## Table of net spin moment per atom, density and mean nearest-neighbour distance for crystals of four elements

The table lists the net spin moment per atom, density and mean nearest-neighbour distance of 12 crystals of four elements, calculated with rev-vdW-DF2 in VASP. The mean atomic mass column follows directly from each formula.

```
crystal,net moment per atom (μB),density (g/cm³),mean atomic mass (u),mean nearest-neighbour distance (Å)
VWMo2Te8 (P3m1),0.07,7.91,120.6,2.72
V3MoTe2Se6 (Pm),0.14,6.33,81.5,2.53
CoC2S2N2 (C2/m),0.14,2.82,25.0,1.41
VInP2Cl2 (Pm),0.33,3.94,49.8,2.44
VAgP2Se6 (C2),0.20,4.96,69.5,2.33
TiSi3SnC3 (P3m1),0.04,4.45,35.9,2.03
V2Si3Sn2C3 (P3m1),0.41,5.09,46.0,2.09
Ni2SbPS6 (P31m),0.18,4.04,46.2,2.23
Ca2FeClO3 (P4/nmm),0.59,3.68,31.3,2.18
SrFeCO2 (P4/mmm),0.33,5.32,37.5,2.07
LiAuReCl6 (R3),0.33,4.96,67.0,2.40
Cr2SiPbO6 (P4mm),0.40,5.84,43.5,1.90
```

Knowing the mean atomic mass of a crystal in this table says little about its net spin moment per atom. Mean net spin moment per atom: 0.44 μB for the 3 crystals that contain oxygen, 0.20 μB for the rest.

The mean atomic mass hardly separates V2Si3Sn2C3 (46.0 u) from Ni2SbPS6 (46.2 u). Their net spin moment per atom does: 0.41 μB against 0.18 μB. The largest net spin moment per atom in the table belongs to Ca2FeClO3 (0.59 μB), the smallest to TiSi3SnC3 (0.04 μB).